Table of density of states near the Fermi level, formation energy and volume per atom for crystals that contain tungsten

This entry gives the calculated density of states near the Fermi level, formation energy and volume per atom for 11 crystals that contain tungsten, obtained with PBE in VASP. The formula of each crystal fixes its mean atomic mass, so this column is not a calculated result.

| crystal | structure | DOS within 0.2 eV of the Fermi level (states/eV per atom) | formation energy (eV/atom) | mean atomic mass (u) | volume per atom (Å³) |
|---|---|---|---|---|---|
| VWO5 | I4mm | 0.333 | -2.12 | 44.97 | 16.9 |
| ReWO6 | P4/mmm | 0.176 | -1.86 | 58.26 | 13.9 |
| Nb2CrWN4 | P-3m1 | 0.367 | -0.71 | 59.71 | 10.2 |
| Zr4WC5 | R-3m | 0.240 | -0.73 | 60.88 | 12.4 |
| HfWO4 | P4/mmm | 0.780 | -2.40 | 71.05 | 10.5 |
| Hg2WO4 | I4/mmm | 0.341 | -1.10 | 92.72 | 15.7 |
| HfWN2 | P3m1 | 0.264 | -0.75 | 97.59 | 13.3 |
| ZrVW | Imma | 1.197 | -0.09 | 108.67 | 17.6 |
| TaWGe4 | Cmmm | 0.297 | -0.05 | 109.22 | 16.0 |
| TaRu2W | Pmmm | 1.096 | -0.05 | 141.73 | 15.5 |
| Ta2RuW | P4/mmm | 0.457 | -0.28 | 161.70 | 16.5 |

In most pairs of crystals, the one with the higher mean atomic mass also has the higher formation energy. Compared with Nb2CrWN4, Hg2WO4 has a higher mean atomic mass (92.72 u against 59.71 u) and still a formation energy that is lower (-1.10 eV/atom against -0.71 eV/atom). Averaged over the 4 crystals that contain oxygen, the formation energy is -1.87 eV/atom. The remaining crystals average -0.38 eV/atom.